## Elastic constant C11 and elastic constant C33 of crystals of space group I4mm

Table entries give the elastic constant C11 and elastic constant C33 for 9 crystals of space group I4mm. These values come from MACE-MPA-0+D3(BJ) calculations carried out in MACE.

```
crystal     C11 (GPa)  C33 (GPa)
Na2TlAgO2       78.92      40.21
Ba2Ca2BiPS      90.52      72.41
ZnPb3O4        141.68      30.29
ScBiSeO2       164.10     112.17
BaLaGaO4       203.24     211.52
ScBiSO2        208.04     152.05
YGaPbO4        231.53     153.37
Sr3HfSnO7      272.74     263.67
Y2Sc2InN5      372.14     307.67
```

In general, the elastic constant C11 rises with the elastic constant C33, though not in every case. The tendency does not hold for Na2TlAgO2 and ZnPb3O4: Na2TlAgO2 has the higher elastic constant C33, 40.21 GPa against 30.29 GPa, but a lower elastic constant C11, 78.92 GPa against 141.68 GPa. The elastic constant C11 ranges from 78.92 GPa for Na2TlAgO2 to 372.14 GPa for Y2Sc2InN5. The 3 crystals that contain scandium have a mean elastic constant C11 of 248.09 GPa. For the others, the mean is 169.77 GPa.